### Computed mean nearest-neighbour distance and formation energy of crystals that contain nitrogen

Calculations with r2SCAN in VASP gave the mean nearest-neighbour distance and formation energy of 6 crystals that contain nitrogen, which are listed in the table.

\begin{tabular}{lrrr}
\hline
crystal & structure & mean nearest-neighbour distance (Å) & formation energy (eV/atom) \\
\hline
Zr3HfN4 & P-6m2 & 2.28 & -1.953 \\
YSc4InN6 & Cm & 2.23 & -1.761 \\
TiWN2 & P-6m2 & 2.14 & -0.981 \\
ScInN2 & Pmn2\_1 & 2.12 & -0.993 \\
V4CrN5 & I4/m & 2.01 & -1.105 \\
Zn2P3C2N & Cc & 1.64 & 0.282 \\
\hline
\end{tabular}

A higher formation energy tended to go with a smaller mean nearest-neighbour distance in this table. TiWN2 and V4CrN5 did not fit this. The formation energy of TiWN2 was higher (−0.981 eV/atom against −1.105 eV/atom), but its mean nearest-neighbour distance, 2.14 Å, was larger than the 2.01 Å of V4CrN5. The mean nearest-neighbour distance was largest for Zr3HfN4 and smallest for Zn2P3C2N, with values of 2.28 Å and 1.64 Å.